We look at 8 films with (001) faces. Their surface energy and mean nearest-neighbour distance were calculated with SevenNet-0. The code was SevenNet.

| crystal | crystal structure | film | surface energy (J/m²) | mean nearest-neighbour distance (Å) |
|---|---|---|---|---|
| CrSi(001) | P2_13 | 6.8 Å | 1.89 | 2.3610 |
| Fe3Ni4(001) | C2/m | 11.6 Å | 1.47 | 2.3902 |
| CrMoSi2(001) | P2_1 | 14.1 Å | 1.68 | 2.4667 |
| PdSi(001) | Pnma | 9.1 Å | 1.12 | 2.4679 |
| NiCu5(001) | P2/m | 12.5 Å | 1.17 | 2.5139 |
| HfTiSi4(001) | P2/c | 6.1 Å | 1.40 | 2.5383 |
| RuTe2(001) | Pa-3 | 6.4 Å | 0.56 | 2.5861 |
| RbF(001) | rock salt | 11.5 Å | 0.15 | 2.8111 |

Crystals with a higher surface energy mostly have a smaller mean nearest-neighbour distance. Compare HfTiSi4(001) with PdSi(001). HfTiSi4(001) has the higher surface energy: 1.40 J/m² against 1.12 J/m². Its mean nearest-neighbour distance is larger, though: 2.5383 Å against 2.4679 Å. 4 crystals here contain silicon. Their mean surface energy is 1.52 J/m². For the others, it is 0.84 J/m². The surface energy ranges from 0.15 J/m² for RbF(001) to 1.89 J/m² for CrSi(001).